Results for lead vacancies: maximum shift of a host atom and outward shift of the neighbours

Below are calculated values for 11 lead vacancies. The table gives the maximum shift of a host atom and outward shift of the neighbours, computed with r2SCAN in the unnamed plane-wave code.

```
crystal	crystal structure	defect	max. shift of a host atom (Å)	mean outward shift of neighbours (Å)
GePb3C2	P3m1	Pb vacancy (next to 1 C), cell of 23 atoms	0.778	-0.104
Sn3PbTe4	Pm-3m	Pb vacancy, cell of 31 atoms	0.061	-0.040
Si3Ge6SnPb2	P31m	Pb vacancy, cell of 35 atoms	0.732	-0.601
Pb7TeSe5S	R3m	Pb vacancy (site 5 of 7), cell of 41 atoms	0.134	0.087
Pb7Se2S5	C2/m	Pb vacancy (site 2 of 4), cell of 27 atoms	0.161	0.131
KNaLi6Pb2O8	P1	Pb vacancy (site 1 of 2), cell of 35 atoms	0.289	0.189
TaFePb2O6	Fm-3m	Pb vacancy, cell of 39 atoms	0.077	0.068
SiGe2Pb	P3m1	Pb vacancy (next to 4 Ge), cell of 31 atoms	0.783	-0.613
Pb4TeS3	Amm2	Pb vacancy (site 1 of 3), cell of 31 atoms	0.159	0.032
GePb2	I-4m2	Pb vacancy (next to 4 Ge), cell of 29 atoms	0.905	-0.905
Si2Pb3C	I-4m2	Pb vacancy (next to 4 Si), cell of 29 atoms	1.205	-1.128
```

Crystals with a larger outward shift of the neighbours mostly have a smaller maximum shift of a host atom. The Pb vacancy in KNaLi6Pb2O8 and the Pb vacancy in Sn3PbTe4 break the tendency. With 0.189 Å, the Pb vacancy in KNaLi6Pb2O8 has a larger outward shift of the neighbours than the Pb vacancy in Sn3PbTe4, which has −0.040 Å. Yet the maximum shift of a host atom of the Pb vacancy in KNaLi6Pb2O8, 0.289 Å, is larger than that of the Pb vacancy in Sn3PbTe4, 0.061 Å. The outward shift of the neighbours ranges from −1.128 Å for the Pb vacancy in Si2Pb3C to 0.189 Å for the Pb vacancy in KNaLi6Pb2O8.